**Results for crystals that contain vanadium: elastic constant C44 and minimum optical phonon frequency**

Using UPET 0.3.1 with PET-OMat-S, we computed the elastic constant C44 and minimum optical phonon frequency of 19 crystals that contain vanadium. The table gives the values.

| crystal | C44 (GPa) | min. optical phonon at Γ (cm⁻¹) |
|---|---|---|
| TaVC2 (R-3m) | 202.98 | 126.1 |
| ZrTaNbVC4 (R3m) | 195.23 | 98.8 |
| V2Ir9W (R3m) | 173.20 | 94.3 |
| ZrV2N3 (P-3m1) | 155.42 | 124.9 |
| TaNbVN3 (P-6) | 143.84 | 165.4 |
| V3Mo2N5 (R-3m) | 142.16 | 69.2 |
| V3Ga2WC2 (P3m1) | 141.85 | 85.7 |
| Nb5VN6 (P-6m2) | 135.71 | 76.8 |
| VCoSi4 (R-3m) | 114.83 | 108.2 |
| V6WN7 (R-3) | 111.70 | -105.1 |
| GdV2Ge2 (I4/mmm) | 85.58 | 122.6 |
| ScVB2O6 (R-3) | 69.95 | 208.2 |
| V2Al (P4_2/mnm) | 58.55 | 73.9 |
| V2GeSn (P3m1) | 57.85 | 142.5 |
| ScV2IN2 (P-6m2) | 53.99 | 49.0 |
| Nb4V2C3 (P-3m1) | 38.08 | 32.1 |
| V4SeS7 (R3m) | 30.06 | 81.8 |
| VInC2 (R3m) | 28.56 | 120.3 |
| VPO4 (I-4) | 5.32 | 106.4 |

At the top of the range for elastic constant C44 was TaVC2 with 202.98 GPa. At the bottom was VPO4 with 5.32 GPa. No clear trend linked the elastic constant C44 to the minimum optical phonon frequency in this set of crystals. We split the table into the 3 crystals that contain tantalum and the rest. Their mean elastic constants C44 were 180.68 GPa and 87.68 GPa.

Frequencies listed as negative in the table were imaginary frequencies. Wherever one appeared, the structure was not stable in the form that was calculated. These calculations said nothing about whether each crystal can be made. Some are known only on paper.